Point defects in crystals that contain oxygen: maximum gap near the Fermi level and maximum atomic spin moment

The following table contains calculated values: the maximum gap near the Fermi level and maximum atomic spin moment of 10 point defects in crystals that contain oxygen, obtained with PBEsol in VASP. Before the present calculations, all structures were relaxed with PBE.

```
crystal,crystal structure,defect,max. gap near the Fermi level (eV),max. spin moment of an atom (μB)
BiFeO3,R3c,"Fe-on-Bi antisite, cell of 30 atoms",0.6,3.868
SrWO4,I4_1/a,"W vacancy, cell of 23 atoms",1.5,1.267
ZrHfSi2O8,I-4,"Si vacancy (site 1 of 2), cell of 23 atoms",3.7,0.590
Ba2LaTaO6,R-3,8.33% N,2.2,0.499
In2O3,R-3c,"In vacancy, cell of 29 atoms",0.8,0.486
SiO2,P4_12_12,"H interstitial, cell of 25 atoms",3.3,0.365
Ca2WMoO8,I-4,"Y-doped, cell of 24 atoms",3.4,0.317
BaSrTi2O6,P4mm,"P-doped, cell of 40 atoms",0.9,0.300
MgZnO2,Pmn2_1,"Zn vacancy, +0.8% biaxial strain in the (001) plane, cell of 31 atoms",1.9,0.283
KIO3,P1,25% Si,3.2,0.154
```

Sorting the crystals by maximum gap near the Fermi level gives no recognizable order in the maximum atomic spin moment. The maximum gap near the Fermi level is largest for the Si vacancy in ZrHfSi2O8, at 3.7 eV, and smallest for the Fe-on-Bi antisite in BiFeO3, at 0.6 eV.